**Minimum direct gaps for a set of crystals of space group R3m**

For 16 crystals of space group R3m, the minimum direct gaps were calculated with PBEsol using Quantum ESPRESSO 7.5, and the results are collected in the table below. Unlike the other columns, the mean atomic mass is not calculated but is determined by the formula alone.

| crystal | minimum direct gap (eV) | mean atomic mass (u) |
|---|---|---|
| Be3HgSe2S2 | 0.437 | 56 |
| AlGa6As7 | 0.536 | 69 |
| ZnInPS | 0.703 | 61 |
| AlGa4As4P | 0.784 | 64 |
| BaZnTeSe | 0.983 | 102 |
| Zn3HgPbS5 | 1.024 | 76 |
| ScCuSO | 1.087 | 39 |
| Zr2Si3C5 | 1.143 | 33 |
| AlGa2InP4 | 1.234 | 51 |
| Ga7AsP6 | 1.261 | 53 |
| Zn8Se5S3 | 1.301 | 63 |
| B4SbAs2P | 1.397 | 43 |
| Mg3PbS4 | 1.694 | 51 |
| BaTiO3 | 2.665 | 47 |
| Al4GaN5 | 3.139 | 25 |
| K2BrClO6 | 4.326 | 29 |

As a general tendency, rather than a rule, the crystals with a higher mean atomic mass are those with a smaller minimum direct gap. Compared with Be3HgSe2S2, Zn3HgPbS5 has the higher mean atomic mass (76 u against 56 u) and nevertheless the larger minimum direct gap (1.024 eV against 0.437 eV), contrary to the tendency. Another case of this kind concerns Mg3PbS4 and Zr2Si3C5. Of the two, Mg3PbS4 has the higher mean atomic mass, 51 u as opposed to 33 u, whereas its minimum direct gap is larger: 1.694 eV against 1.143 eV for Zr2Si3C5. The 3 crystals that contain oxygen have a mean minimum direct gap of 2.693 eV, against 1.203 eV for the remaining crystals.